Computed volume per atom, minimum optical phonon frequency and density across crystals of space group P4/mmm

For this table we calculated the volume per atom, minimum optical phonon frequency and density of 11 crystals of space group P4/mmm, using PBEsol as implemented in VASP 6.6.1.

| crystal | volume per atom (Å³) | min. optical phonon at Γ (cm⁻¹) | density (g/cm³) |
|---|---|---|---|
| KLaHf2S6 | 23.5 | -100.8 | 5.14 |
| TaRhIr2 | 14.5 | 128.3 | 19.11 |
| AlFe3Co2 | 11.2 | 145.2 | 7.74 |
| RbCu4S3 | 17.3 | 61.8 | 5.22 |
| TaRh2Ir | 14.4 | 124.5 | 16.72 |
| Cd3BN3 | 13.3 | 49.0 | 6.96 |
| GaInP2 | 18.6 | 44.6 | 5.50 |
| SrAg4Se2I2 | 29.2 | -47.5 | 5.89 |
| ScHfCu2 | 16.5 | 108.4 | 8.83 |
| ZrHfC2 | 12.5 | 185.6 | 9.78 |
| NiSi | 11.0 | 192.8 | 6.55 |

Crystals with a higher minimum optical phonon frequency tend to have a smaller volume per atom, though not in every case. An example that goes the other way: the minimum optical phonon frequency of TaRhIr2 (128.3 cm⁻¹) is higher than that of Cd3BN3 (49.0 cm⁻¹), and still TaRhIr2 has a larger volume per atom, 14.5 Å³ compared with 13.3 Å³. Of all entries, KLaHf2S6 has the lowest minimum optical phonon frequency and NiSi the highest, at -100.8 cm⁻¹ and 192.8 cm⁻¹ respectively. In the phonon table below, a negative frequency stands for an imaginary one. An imaginary frequency means the structure is not stable in this form.